The mean nearest-neighbour distance and minimum direct gap shown here were calculated for 9 crystals that contain strontium with VASP at the TPSS level.

| crystal | structure | mean nearest-neighbour distance (Å) | minimum direct gap (eV) |
|---|---|---|---|
| SrCN2 | R-3m | 1.589 | 4.58 |
| SrTiO3 | R-3c | 2.106 | 2.00 |
| Sr2ZrTiO6 | Fm-3m | 2.155 | 2.51 |
| SrSnO3 | R-3c | 2.166 | 2.04 |
| SrHfO3 | R-3c | 2.175 | 4.32 |
| SrZrO3 | R-3c | 2.189 | 3.89 |
| Sr2ZrHfO6 | I4/m | 2.190 | 4.02 |
| SrZnNF | P4/nmm | 2.296 | 1.30 |
| SrSe | rock salt | 3.145 | 2.89 |

Compared crystal by crystal, mean nearest-neighbour distance and minimum direct gap follow no recognizable pattern. The largest mean nearest-neighbour distance belongs to SrSe with 3.145 Å, the smallest mean nearest-neighbour distance to SrCN2 with 1.589 Å. In SrTiO3 2.106 Å, SrZrO3 2.189 Å, SrHfO3 2.175 Å, the mean nearest-neighbour distance does not follow a single direction along the group.